The distance to the site's neighbours and change in volume per atom of 15 scandium-doped crystals follow, all computed in MACE 0.3.16 with MACE-MPA-0+D3(BJ).

```
crystal      crystal structure                                                                defect  mean distance to neighbours (Å)  change in volume (%)
HfS2                 CdI2 type    Sc-doped, +3% biaxial strain in the (0001) plane, cell of 27 atoms                             2.59                -1.144
AlBP2                     P3m1                                            Sc-doped, cell of 36 atoms                             2.37                -0.250
Hf2SeS3                   P3m1  Sc-doped, −1.5% biaxial strain in the (0001) plane, cell of 24 atoms                             2.55                -1.375
MoS2                  P6_3/mmc                                            Sc-doped, cell of 24 atoms                             2.48                 1.173
Ti4Pt4SiGe3               Amm2                                            Sc-doped, cell of 24 atoms                             2.63                 1.050
YPtSb             half-Heusler                                            Sc-doped, cell of 24 atoms                             2.73                -1.229
WMoTe2Se2                 P3m1                                            Sc-doped, cell of 24 atoms                             2.71                 1.607
Cu2ZnSnS4                  I-4                                            Sc-doped, cell of 32 atoms                             2.44                -0.230
TiSnS4                   P-3m1                                            Sc-doped, cell of 24 atoms                             2.55                 1.170
BaZrO3        cubic perovskite                                            Sc-doped, cell of 40 atoms                             2.12                -0.272
Al2O3                     R-3c                                            Sc-doped, cell of 40 atoms                             2.06                 2.141
ZrHfSnSe6                 P3m1                                            Sc-doped, cell of 36 atoms                             2.69                 0.091
MoSe2                 P6_3/mmc                                            Sc-doped, cell of 24 atoms                             2.60                 1.565
GaInN2                    R-3m                                            Sc-doped, cell of 28 atoms                             2.26                -0.828
SnS2                 CdI2 type                                            Sc-doped, cell of 27 atoms                             2.59                -0.791
```

In this set, changes in volume per atom do not follow distances to the site's neighbours in any clear way. The change in volume per atom of Sc-doped WMoTe2Se2, 1.607 %, differs clearly from that of Sc-doped ZrHfSnSe6, 0.091 %, although their distances to the site's neighbours are close (2.71 Å and 2.69 Å). The change in volume per atom is largest for Sc-doped Al2O3, at 2.141 %, and smallest for Sc-doped Hf2SeS3, at -1.375 %. The mean change in volume per atom is 1.448 % for the 3 crystals that contain molybdenum and -0.139 % for all others.